Table of density and volume per atom for crystals of space group I4/mmm

The density and volume per atom given here for 15 crystals of space group I4/mmm are results of MACE-MPA-0 calculations run in MACE. The mean atomic mass is fixed by the formula of each crystal.

| crystal | density (g/cm³) | mean atomic mass (u) | volume per atom (Å³) |
|---|---|---|---|
| Cu2Ag3Pt2 | 12.841 | 120.12 | 15.5 |
| InAuSn | 9.863 | 143.50 | 24.2 |
| Ta2FeRuPb4O12 | 9.596 | 76.98 | 13.3 |
| LaPd2Ge2 | 8.367 | 99.40 | 19.7 |
| SrFeSnBi | 7.245 | 117.79 | 27.0 |
| SrCdFeBi | 7.113 | 116.21 | 27.1 |
| Fe3C2 | 7.029 | 38.31 | 9.1 |
| LaMn2Ge2 | 7.006 | 78.81 | 18.7 |
| NbNi2Si2 | 6.877 | 53.29 | 12.9 |
| Ba3PdO4 | 6.336 | 72.80 | 19.1 |
| MgZn2O3 | 5.601 | 33.84 | 10.0 |
| Ca2Zr2Ni3O8 | 4.937 | 37.78 | 12.7 |
| Mg2SiO4 | 3.544 | 20.10 | 9.4 |
| K2NaMnF6 | 2.901 | 27.01 | 15.5 |
| Rb3Ca2Cl7 | 2.417 | 48.73 | 33.5 |

The density and the mean atomic mass tend to rise together across the table. An exception appears when Ta2FeRuPb4O12 is compared with SrCdFeBi. With a density of 9.596 g/cm³ against 7.113 g/cm³, Ta2FeRuPb4O12 has the higher density, while its mean atomic mass (76.98 u) is lower than that of SrCdFeBi (116.21 u). SrCdFeBi and Ta2FeRuPb4O12 differ in both mean atomic mass and volume per atom. SrCdFeBi has the heavier atoms. Its volume per atom, 27.1 Å³ against 13.3 Å³, is also larger. The volume difference is the larger effect, so SrCdFeBi is the less dense crystal. Fe3C2 and Ba3PdO4 also depart from the tendency. Although Fe3C2 has the higher density of the two (7.029 g/cm³ against 6.336 g/cm³), its mean atomic mass of 38.31 u is lower than the 72.80 u found for Ba3PdO4. The lower density of Ba3PdO4 does not come from lighter atoms, since its atoms are the heavier ones. It comes from the room they take up. The volume per atom is 19.1 Å³ for Ba3PdO4 and 9.1 Å³ for Fe3C2. Since density is mass over volume per atom, this settles the comparison. A similar density does not imply a similar mean atomic mass: SrCdFeBi and Fe3C2 have densities of 7.113 g/cm³ and 7.029 g/cm³ but mean atomic masses of 116.21 u and 38.31 u. The values of density span from 12.841 g/cm³ for Cu2Ag3Pt2 down to 2.417 g/cm³ for Rb3Ca2Cl7.